**Distance to the site's neighbours and change in volume per atom for a set of point defects in crystals that contain tantalum**

Here we give the distance to the site's neighbours and change in volume per atom of 6 point defects in crystals that contain tantalum. The values come from PET-OMat-S calculations in UPET.

| crystal | crystal structure | defect | mean distance to neighbours (Å) | change in volume (%) |
|---|---|---|---|---|
| TaAlCo2 | Heusler | V-doped, cell of 32 atoms | 2.532 | -1.017 |
| TaNbSb2 | Imm2 | 20% W | 2.785 | -0.793 |
| TaCrAlC | P-3m1 | 25% Ti | 2.089 | -0.754 |
| Ta5Si3 | P6_3/mcm | Mo-doped, cell of 32 atoms | 2.610 | -0.581 |
| Ta2AsP | Imm2 | 10% Hf | 2.624 | 1.175 |
| TaNb2C3 | P-3m1 | Pb-doped, cell of 24 atoms | 2.367 | 3.202 |

The distance to the site's neighbours does not follow the change in volume per atom in any clear way here. The change in volume per atom ranges from -1.017 % for V-doped TaAlCo2 to 3.202 % for Pb-doped TaNb2C3.